The table lists the defect formation energy, maximum shift of a host atom and outward shift of the neighbours of 16 point defects in crystals that contain tantalum, calculated with r2SCAN+rVV10 in the unnamed code.

\begin{tabular}{lrrrrr}
\hline
crystal & crystal structure & defect & defect formation energy (eV) & max. shift of a host atom (Å) & mean outward shift of neighbours (Å) \\
\hline
TaNbAsP & Imm2 & Ta-on-Nb antisite, cell of 36 atoms & 0.3 & 0.004 & -0.003 \\
Ta5NbN6 & Pm & Nb-on-Ta antisite (site 3 of 5), cell of 24 atoms & 0.0 & 0.016 & 0.013 \\
TaW3Te4Se4 & P3m1 & Se vacancy (site 3 of 4), cell of 35 atoms & 3.5 & 1.774 & 0.507 \\
Ta4Co3 & P6/mmm & Ta vacancy (15-fold site), cell of 27 atoms & 3.8 & 0.137 & 0.016 \\
TaMo3S8 & Pmm2 & S vacancy (site 1 of 4), cell of 23 atoms & 3.5 & 0.052 & -0.016 \\
TaWSe2S2 & P3m1 & Ta vacancy, cell of 23 atoms & 4.6 & 0.158 & 0.043 \\
TaNb4N5 & P-6m2 & Ta vacancy, cell of 39 atoms & 4.1 & 0.157 & 0.073 \\
TaSn2 & I4/mcm & Ta vacancy, cell of 23 atoms & 1.4 & 0.074 & -0.003 \\
TaS2 & R3m & S vacancy (site 1 of 4), cell of 23 atoms & 1.7 & 0.325 & 0.291 \\
TaNbCo6 & P-6m2 & Co vacancy (site 2 of 2), cell of 23 atoms & 2.0 & 0.090 & -0.013 \\
TaMoSe4 & Cm & Mo vacancy, cell of 35 atoms & 4.3 & 0.488 & -0.171 \\
Hf2TaNbC4 & C2/m & Hf vacancy (site 3 of 3), cell of 31 atoms & 6.7 & 0.084 & 0.061 \\
TaWMo2S8 & Pmm2 & W-on-S antisite (next to 1 Mo and 2 W), cell of 24 atoms & 5.1 & 0.339 & -0.223 \\
Ta3Nb & Fm-3m & Ta-on-Nb antisite, cell of 32 atoms & 0.0 & 0.019 & 0.009 \\
TiTaNb2C4 & P2/m & Nb-on-Ti antisite, cell of 32 atoms & 0.9 & 0.028 & 0.025 \\
YTaO4 & P2/c & Y vacancy, cell of 23 atoms & 15.9 & 0.285 & 0.141 \\
\hline
\end{tabular}

Among these crystals, the maximum shift of a host atom is largest for the Se vacancy in TaW3Te4Se4 and smallest for the Ta-on-Nb antisite in TaNbAsP, at 1.774 Å and 0.004 Å respectively. There is a tendency for a higher defect formation energy to go with a larger maximum shift of a host atom.

One counterexample is the Hf vacancy in Hf2TaNbC4, whose defect formation energy of 6.7 eV is higher than that of the Se vacancy in TaW3Te4Se4 (3.5 eV), although its maximum shift of a host atom, 0.084 Å, is smaller than the 1.774 Å of the Se vacancy in TaW3Te4Se4. The Ta vacancy in Ta4Co3 and the S vacancy in TaS2 also go against the trend. The Ta vacancy in Ta4Co3 has the higher defect formation energy of the two, 3.8 eV against 1.7 eV, and still its maximum shift of a host atom is smaller, with 0.137 Å for the Ta vacancy in Ta4Co3 and 0.325 Å for the S vacancy in TaS2. Grouping the table shows a mean maximum shift of a host atom of 0.807 Å among the 3 crystals that contain selenium and of 0.124 Å among the remainder.

Each defect is neutral, and its energy is given for exchange of atoms with the pure elements.